### Computed minimum optical phonon frequency and density for crystals of space group C2/m that contain sulfur

The following table gives calculated values for 6 crystals of space group C2/m that contain sulfur. The minimum optical phonon frequency and density were computed with PBE, and all runs were performed with VASP 6.6.1.

| crystal | min. optical phonon at Γ (cm⁻¹) | density (g/cm³) |
|---|---|---|
| CsLuS2O8 | -53.3 | 3.706 |
| Sb2Te2S | -51.3 | 5.436 |
| Sb4Te3S3 | -26.2 | 5.194 |
| Pb6Se5S | 18.9 | 7.817 |
| Pb6SeS5 | 26.9 | 7.485 |
| Mg4ZnS5 | 78.8 | 3.047 |

Within this set of crystals, the density gives no reliable indication of the minimum optical phonon frequency. Among all entries, the minimum optical phonon frequency is highest for Mg4ZnS5, with 78.8 cm⁻¹, and lowest for CsLuS2O8, with -53.3 cm⁻¹.

Any negative entry in the table of phonon frequencies should be read as an imaginary frequency. Such a value indicates that the structure, as given, is not stable.